In the table below, 15 crystals that contain lanthanum are listed together with their volume per atom and transverse speed of sound, which were calculated with PET-OMat-S using UPET.

| crystal | volume per atom (Å³) | transverse speed of sound (km/s) |
|---|---|---|
| LaBi (rock salt) | 37.0 | 1.70 |
| La4Bi3Sb (Pm-3m) | 36.5 | 1.78 |
| La7Sc (P-6m2) | 35.8 | 1.18 |
| La2Sn5Pb (Pmmm) | 28.4 | 1.86 |
| La2Al3Ru (R-3m) | 21.0 | 2.38 |
| LaY3Al8 (I-42d) | 20.9 | 3.67 |
| LaPd3Pt2 (P6/mmm) | 18.9 | 1.98 |
| LaCuPt4 (Cmmm) | 18.3 | 2.00 |
| LaCoNiGe2 (P4/mmm) | 17.4 | 2.33 |
| LaOs3Si2 (P6/mmm) | 17.1 | 2.45 |
| LaYRe4Si2C2 (Amm2) | 16.1 | 2.51 |
| La2ScTiO6 (Pm) | 15.9 | 2.94 |
| LaSc2FeO6 (R3) | 12.7 | 3.46 |
| LaScAl2O6 (P-3m1) | 12.1 | 3.84 |
| La4AlFe3O12 (Im-3m) | 11.9 | 3.81 |

For most entries, a higher transverse speed of sound is accompanied by a smaller volume per atom. This does not hold for LaY3Al8 and LaOs3Si2. The transverse speed of sound of LaY3Al8 is higher (3.67 km/s against 2.45 km/s), but its volume per atom is larger (20.9 Å³ against 17.1 Å³). Another deviation is observed for La2Al3Ru relative to LaPd3Pt2. The transverse speed of sound of La2Al3Ru is higher (2.38 km/s versus 1.98 km/s), whereas the volume per atom of La2Al3Ru, at 21.0 Å³, is larger than that of LaPd3Pt2, at 18.9 Å³. The highest transverse speed of sound in the table is found for LaScAl2O6 (3.84 km/s), the lowest for La7Sc (1.18 km/s).